Using VASP 6.6.1 with optPBE-vdW, I obtained volume per atom and density for 9 crystals of two elements. These are listed in the table. The mean atomic mass is not a result of the calculations. It follows directly from the formula.

```
crystal              volume per atom (Å³)  density (g/cm³)  mean atomic mass (u)
SiC (zinc blende)                    10.6             3.15                  20.0
MgTe (wurtzite)                      34.5             3.65                  76.0
GaAs (zinc blende)                   24.1             4.99                  72.3
SnSe2 (CdI2 type)                    27.9             5.50                  92.2
TaF3 (ReO3 type)                     17.7             5.59                  59.5
PbTe (rock salt)                     35.9             7.73                 167.4
PbSe (rock salt)                     30.4             7.80                 143.1
TaSe2 (CdI2 type)                    23.2             8.10                 113.0
Au2Pb (cubic Laves)                  22.6            14.70                 200.4
```

As a rule, the mean atomic mass is higher where the density is higher, though not in every case. An exception is TaF3: its density (5.59 g/cm³) is higher than that of MgTe (3.65 g/cm³), yet its mean atomic mass (59.5 u) is lower than that of MgTe (76.0 u). Although the atoms of MgTe are heavier than those of TaF3, MgTe is the less dense of the two. This follows from the volume per atom, which is 34.5 Å³ for MgTe and 17.7 Å³ for TaF3. Since density is mean atomic mass over that volume, the extra room outweighs the extra mass. Of all the crystals, Au2Pb has the highest density, at 14.70 g/cm³, and SiC has the lowest, at 3.15 g/cm³.